The table below holds the longitudinal speed of sound, lattice parameter a and Poisson's ratio of 9 crystals of space group P4mm that contain iridium. All values were calculated with SevenNet-l3i5 in SevenNet.

| crystal | longitudinal speed of sound (km/s) | a (Å) | Poisson's ratio |
|---|---|---|---|
| Al3NiIrRu | 5.54 | 3.00 | 0.36 |
| NiCuIrRu | 5.13 | 2.72 | 0.35 |
| AlCuIrRu | 5.03 | 2.94 | 0.36 |
| CuAgIrRu | 4.63 | 2.75 | 0.35 |
| Al3NiPtIr | 4.58 | 2.98 | 0.43 |
| NiCu2Ir | 4.23 | 2.66 | 0.33 |
| CuPtIrRu | 4.16 | 2.73 | 0.34 |
| AlAgPtIr | 3.99 | 2.85 | 0.38 |
| CdFeIrPb | 3.37 | 3.26 | 0.43 |

The lattice parameter a ranges from 2.66 Å for NiCu2Ir to 3.26 Å for CdFeIrPb. As a tendency, crystals whose lattice parameter a is larger also have a higher Poisson's ratio. The tendency does not hold for Al3NiIrRu and AlAgPtIr: the lattice parameter a of Al3NiIrRu is larger (3.00 Å against 2.85 Å), but its Poisson's ratio, 0.36, is lower than that of AlAgPtIr, 0.38. For the 5 crystals that contain copper, the lattice parameter a averages 2.76 Å. The remaining crystals average 3.02 Å.